# Distance to the site's neighbours and change in volume per atom for a set of point defects in crystals that contain carbon

Here we give the distance to the site's neighbours and change in volume per atom of 9 point defects in crystals that contain carbon. The values come from PET-OMat-S calculations in UPET.

```
crystal   crystal structure                      defect  mean distance to neighbours (Å)  change in volume (%)
LiBC5                  Amm2                    16.7% Ni                           2.3503                 −2.39
Si3GeC2               I-4m2                       10% N                           1.9122                 −1.65
TaSiC2                 P3m1                     12.5% V                           1.9798                 −1.43
Sc2C              CdI2 type   N-doped, cell of 27 atoms                           2.2603                 −1.29
NbC               rock salt                       25% N                           2.2467                 −0.74
Hf2SnC             P6_3/mmc   N-doped, cell of 32 atoms                           2.2786                 −0.55
Hf2Ta3C5               R-3m                       20% O                           2.3726                  0.31
HfC               rock salt  Bi-doped, cell of 32 atoms                           2.4381                  1.96
VTl2CS                P-6m2   P-doped, cell of 35 atoms                           2.4171                  3.52
```

The change in volume per atom ranges from −2.39 % for LiBC5 with 16.7% Ni to 3.52 % for P-doped VTl2CS. The distance to the site's neighbours and the change in volume per atom tend to rise together. A larger distance to the site's neighbours usually comes with a larger change in volume per atom. Compare LiBC5 with 16.7% Ni and NbC with 25% N: distance to the site's neighbours 2.3503 Å and 2.2467 Å, change in volume per atom −2.39 % and −0.74 %. Here the crystal with the larger distance to the site's neighbours has the smaller change in volume per atom, against the trend.